Crystals that contain gallium: effective electron mass, elastic constant C44 and elastic constant C33

Below are effective electron mass, elastic constant C44 and elastic constant C33 of 8 crystals that contain gallium. All values were calculated in VASP 6.6.1 with PBE.

| crystal | electron mass (mₑ) | C44 (GPa) | C33 (GPa) |
|---|---|---|---|
| AlGaAg2O4 (P-3m1) | 0.365 | 18.2 | 411.7 |
| YScGaN3 (P3m1) | 0.373 | 69.0 | 359.8 |
| Zn3Ga2O6 (R3m) | 0.169 | 45.4 | 258.2 |
| ScGaIn2O6 (R3) | 0.277 | 62.2 | 227.5 |
| ScGaN2 (P3m1) | 0.208 | 52.6 | 197.3 |
| GaAlAs2 (R3m) | 0.050 | 35.5 | 132.3 |
| Al2GaSbAs2 (I-4m2) | 0.061 | 43.8 | 91.2 |
| LiGaAsI (R3m) | 0.070 | 9.1 | 51.2 |

Where the elastic constant C33 is higher, the effective electron mass is mostly larger as well. GaAlAs2 is an exception: its elastic constant C33 is higher than that of LiGaAsI (132.3 GPa against 51.2 GPa), yet its effective electron mass is smaller (0.050 mₑ against 0.070 mₑ). Averaged over the 3 crystals that contain arsenic, the effective electron mass is 0.060 mₑ. Over the others it is 0.278 mₑ.

Whether all of these crystals can be made does not follow from the calculations. Some are known only on paper.